Volume per atom, maximum zone-centre phonon frequency without LO shift, density and minimum optical phonon frequency for a set of crystals of space group P3m1

We calculated the volume per atom, maximum zone-centre phonon frequency without LO shift, density and minimum optical phonon frequency of 11 crystals of space group P3m1. The method was r2SCAN, and the program was VASP. The results fill the table below.

\begin{tabular}{lrrrr}
\hline
crystal & volume per atom (Å³) & max. phonon at Γ, no LO shift (cm⁻¹) & density (g/cm³) & min. optical phonon at Γ (cm⁻¹) \\
\hline
Cd3HgTeSe3 & 30.6 & 186.41 & 6.127 & 19.45 \\
AlIn3As3P & 26.3 & 419.82 & 4.944 & 38.32 \\
GaInBi2 & 35.4 & 175.67 & 7.061 & 20.54 \\
InB3N4 & 8.0 & 1239.00 & 5.285 & 119.47 \\
Ga4Sb2AsP & 25.1 & 349.82 & 5.189 & 47.75 \\
Al4Sb2AsP & 25.4 & 428.12 & 3.732 & 45.60 \\
Cd3TeS2 & 28.5 & 288.84 & 5.140 & 28.05 \\
TaSi2B & 13.7 & 506.72 & 7.496 & 232.78 \\
MgHg2Te2S & 31.5 & 352.36 & 6.271 & 14.89 \\
In2SbP & 30.2 & 295.72 & 5.251 & 39.54 \\
TiWC & 12.5 & 677.03 & 10.767 & 179.09 \\
\hline
\end{tabular}

GaInBi2 has the largest volume per atom in the table, at 35.4 Å³. InB3N4 has the smallest, at 8.0 Å³. As a rule, the volume per atom goes down as the minimum optical phonon frequency goes up. It is a tendency, not a law. The tendency does not hold for TaSi2B and InB3N4. With 232.78 cm⁻¹ against 119.47 cm⁻¹, TaSi2B has the higher minimum optical phonon frequency, but with 13.7 Å³ against 8.0 Å³, its volume per atom is larger.